**Calculated shear modulus and elastic constant C11 for crystals that contain lead**

Below are the shear modulus and elastic constant C11 of 13 crystals that contain lead. None of these values is measured: each was calculated with SevenNet-l3i5, using SevenNet 0.13.0.

| crystal | structure | shear modulus (GPa) | C11 (GPa) |
|---|---|---|---|
| Si2Sn3Pb3 | P3m1 | 8.8 | 51 |
| Ge4Sn5Pb | R3m | 9.6 | 56 |
| MgBePb2As4 | I-4 | 12.0 | 60 |
| GePb2C | P-4m2 | 13.7 | 64 |
| CdPbSeS | R3m | 18.7 | 75 |
| Si7Ge4PbC4 | P3m1 | 23.4 | 106 |
| ZrAl2PbO6 | P-3m1 | 49.1 | 169 |
| TiSnPb2O6 | P4mm | 47.3 | 170 |
| La2HfPbO6 | R-3 | 40.9 | 184 |
| SiPbC2 | R3m | 72.6 | 209 |
| HfSnPb2O6 | R3m | 63.9 | 222 |
| ZrHfPb2O6 | P4/mmm | 77.6 | 257 |
| BaHf2PbO6 | P4/mmm | 87.3 | 308 |

BaHf2PbO6 has the highest elastic constant C11 in the table, at 308 GPa, whereas the lowest elastic constant C11 belongs to Si2Sn3Pb3, at 51 GPa. The elastic constant C11 and the shear modulus broadly move together. A crystal with a higher elastic constant C11 will usually have a higher shear modulus, though not always. The trend does not hold everywhere. Compare La2HfPbO6 and ZrAl2PbO6, with an elastic constant C11 of 184 GPa and 169 GPa respectively. Although La2HfPbO6 has the higher elastic constant C11, its shear modulus of 40.9 GPa is lower than the 49.1 GPa found for ZrAl2PbO6. The mean elastic constant C11 is 243 GPa among the 4 crystals that contain hafnium and 107 GPa among the remainder.